## Data for crystals of space group P2/m: densities of states near the Fermi level

In the table below, 11 crystals of space group P2/m are listed together with their densities of states near the Fermi level, which were calculated with rev-vdW-DF2 using Quantum ESPRESSO. Unlike the other columns, the mean atomic mass was not calculated but derived from the formula.

```
crystal     mean atomic mass (u)  DOS within 0.2 eV of the Fermi level (states/eV per atom)
CuWSe4                      93.9                                                      0.472
TaMoSe4                     98.8                                                      0.535
ZrPtSe4                    100.4                                                      0.082
TaSnSe4                    102.6                                                      0.444
PdPtSe4                    102.9                                                      0.360
CoAgTe4                    112.9                                                      0.571
HfNbTe2Se2                 114.1                                                      0.556
TaPtSe4                    115.3                                                      0.545
NbPtTe2Se2                 116.9                                                      0.712
PtWTe2Se2                  132.0                                                      0.604
PtMoTe4                    133.6                                                      0.676
```

The lowest density of states near the Fermi level is obtained for ZrPtSe4, with 0.082 states/eV per atom, and the highest for NbPtTe2Se2, with 0.712 states/eV per atom. A higher mean atomic mass tends to go with a higher density of states near the Fermi level in this table. An exception is found in PdPtSe4 and TaMoSe4: PdPtSe4 has the higher mean atomic mass of the two (102.9 u against 98.8 u), yet its density of states near the Fermi level is lower than that of TaMoSe4 (0.360 states/eV per atom against 0.535 states/eV per atom). ZrPtSe4 and CuWSe4 constitute a further counterexample. The higher mean atomic mass is obtained for ZrPtSe4, at 100.4 u compared with 93.9 u for CuWSe4. Nevertheless, the density of states near the Fermi level of ZrPtSe4 (0.082 states/eV per atom) is lower than the 0.472 states/eV per atom calculated for CuWSe4. The 5 crystals that contain tellurium have a mean density of states near the Fermi level of 0.624 states/eV per atom, the others one of 0.406 states/eV per atom.